Calculated Grüneisen parameter, elastic constant C13, basal-plane thermal expansion coefficient at 300 K and shear modulus of crystals of space group R3m

For 16 crystals of space group R3m, Grüneisen parameter, elastic constant C13, basal-plane thermal expansion coefficient at 300 K and shear modulus were calculated with PET-OMAD-S using UPET. The results are given below.

\begin{tabular}{lrrrr}
\hline
crystal & Grüneisen parameter at 300 K & C13 (GPa) & basal-plane thermal expansion coefficient at 300 K (×10⁻⁶/K) & shear modulus (GPa) \\
\hline
Al3BAs4 & 0.59 & 41.44 & 5.9 & 40 \\
GaBAs2 & 0.81 & 46.04 & 6.8 & 53 \\
GaInP2 & 0.61 & 40.24 & 3.4 & 34 \\
Si3Ge & 0.50 & 42.05 & 3.2 & 48 \\
Si7Ge & 0.39 & 44.04 & 2.8 & 49 \\
Ga2PN & 0.97 & 64.48 & 9.5 & 56 \\
B2SbAs & 0.79 & 47.83 & 6.2 & 83 \\
InBPN & 0.78 & 69.52 & 6.1 & 64 \\
GaInN2 & 0.86 & 85.63 & 5.0 & 68 \\
Zn2TeSe & 0.93 & 32.31 & 5.5 & 24 \\
Si3Sn & 0.54 & 40.70 & 3.0 & 34 \\
InBAsN & 1.37 & 55.38 & 5.5 & 61 \\
Al2SbAs & 0.44 & 31.58 & 4.2 & 31 \\
SnTe & 1.44 & 37.24 & 13.9 & 22 \\
GaInAs2 & 0.59 & 31.39 & 2.9 & 29 \\
BaTiO3 & 1.04 & 36.87 & 9.7 & 54 \\
\hline
\end{tabular}

The data show a tendency for basal-plane thermal expansion coefficient at 300 K to increase with Grüneisen parameter: entries with a larger Grüneisen parameter mostly have a larger basal-plane thermal expansion coefficient at 300 K. The tendency does not hold for InBAsN compared with GaBAs2. With Grüneisen parameter values of 1.37 and 0.81, their basal-plane thermal expansion coefficients at 300 K are 5.5 ×10⁻⁶/K and 6.8 ×10⁻⁶/K, so the basal-plane thermal expansion coefficient at 300 K of InBAsN is smaller. Mean basal-plane thermal expansion coefficient at 300 K: 3.0 ×10⁻⁶/K for the 3 crystals that contain silicon, 6.5 ×10⁻⁶/K for the remaining ones. Along the series GaInN2 5.0 ×10⁻⁶/K, GaInP2 3.4 ×10⁻⁶/K, GaInAs2 2.9 ×10⁻⁶/K, where one element moves down its group, the basal-plane thermal expansion coefficient at 300 K falls at each step. The largest basal-plane thermal expansion coefficient at 300 K in the table belongs to SnTe (13.9 ×10⁻⁶/K), the smallest to Si7Ge (2.8 ×10⁻⁶/K).